This section reports calculated values of the maximum atomic spin moment, mean nearest-neighbour distance and surface energy for 12 films with (10-10) faces. All calculations were carried out in the unnamed code at the PBEsol level.

| crystal | crystal structure | film | max. spin moment of an atom (μB) | mean nearest-neighbour distance (Å) | surface energy (J/m²) |
|---|---|---|---|---|---|
| FeCo8Ni3(10-10) | P-31m | 7.4 Å | 2.466 | 2.3645 | 2.893 |
| Ni2Cu7(10-10) | P-31m | 3.7 Å | 0.488 | 2.3837 | 2.200 |
| FePd(10-10) | R-3m | 3.9 Å | 3.173 | 2.4639 | 1.996 |
| MgCo2(10-10) | P6_3/mmc | 8.2 Å | 1.605 | 2.4337 | 1.774 |
| CrF3(10-10) | R-3c | 4.3 Å | 2.355 | 1.8535 | 0.550 |
| TiCrSb2(10-10) | P-3m1 | 14.0 Å | 2.796 | 2.7043 | 1.258 |
| Fe2Co3Ge(10-10) | P-3m1 | 10.3 Å | 2.954 | 2.3563 | 2.397 |
| NiCu(10-10) | R-3m | 5.7 Å | 0.593 | 2.4089 | 2.345 |
| NiPd(10-10) | R-3m | 5.4 Å | 0.938 | 2.4759 | 2.069 |
| Ni(10-10) | hcp | 8.5 Å | 0.738 | 2.3976 | 2.335 |
| Co3IrRu2(10-10) | P-3m1 | 9.1 Å | 1.771 | 2.4582 | 2.854 |
| Co2Rh(10-10) | P-3m1 | 6.7 Å | 1.887 | 2.4374 | 2.458 |

Comparing the columns for mean nearest-neighbour distance and maximum atomic spin moment reveals no consistent trend. A similar mean nearest-neighbour distance does not imply a similar maximum atomic spin moment. For FePd(10-10) and MgCo2(10-10), the mean nearest-neighbour distance is 2.4639 Å and 2.4337 Å, respectively, while the maximum atomic spin moment is 3.173 μB and 1.605 μB.